Calculated mean nearest-neighbour distance and density are given for 18 crystals of three elements. The calculations used PET-MAD-S 1.6 and were run in UPET 0.3.1. Unlike the other columns, the mean atomic mass is obtained from the formula and not computed.

| crystal | mean nearest-neighbour distance (Å) | mean atomic mass (u) | density (g/cm³) |
|---|---|---|---|
| LaSc2F9 (Cmmm) | 2.054 | 33.32 | 2.86 |
| Rb4TeS (R-3m) | 3.428 | 83.59 | 3.10 |
| ScGaP2 (P-4m2) | 2.447 | 44.16 | 3.18 |
| Mg2TiO4 (Imma) | 1.970 | 22.92 | 3.55 |
| GaAlAs2 (P1) | 2.455 | 61.64 | 4.47 |
| Co2NiSi6 (Immm) | 2.295 | 38.34 | 5.07 |
| ScGaO3 (R3c) | 1.956 | 32.54 | 5.07 |
| Cd4Se3S (P3m1) | 2.611 | 89.83 | 5.34 |
| LiCd2Ge (F-43m) | 2.937 | 76.10 | 6.48 |
| GaInN2 (Pmc2_1) | 2.001 | 53.14 | 6.62 |
| Li2InPb (Cmcm) | 3.001 | 83.97 | 6.64 |
| HgCdSe2 (R3m) | 2.664 | 117.74 | 6.67 |
| Ag2BrF (Pmmn) | 2.505 | 78.66 | 6.76 |
| Ba2PdO3 (Immm) | 2.257 | 71.51 | 6.79 |
| PbSb2O6 (P-31m) | 2.067 | 60.75 | 6.80 |
| ScAgGe (P-62m) | 2.703 | 75.15 | 6.81 |
| HfNbP2 (P6_3mc) | 2.530 | 83.34 | 8.10 |
| CuAu2Sn (Heusler) | 2.839 | 144.05 | 13.58 |

Rb4TeS has the largest mean nearest-neighbour distance in this set (3.428 Å). The smallest value is that of ScGaO3 (1.956 Å). In general, the mean nearest-neighbour distance is larger where the mean atomic mass is higher. The relation is a tendency, not a rule. The tendency does not hold for Cd4Se3S compared with LiCd2Ge. With a higher mean atomic mass (89.83 u, against 76.10 u for LiCd2Ge), Cd4Se3S has a smaller mean nearest-neighbour distance, 2.611 Å against 2.937 Å. A similar mean atomic mass does not imply a similar mean nearest-neighbour distance: Rb4TeS and HfNbP2 have mean atomic masses of 83.59 u and 83.34 u, but mean nearest-neighbour distances of 3.428 Å and 2.530 Å.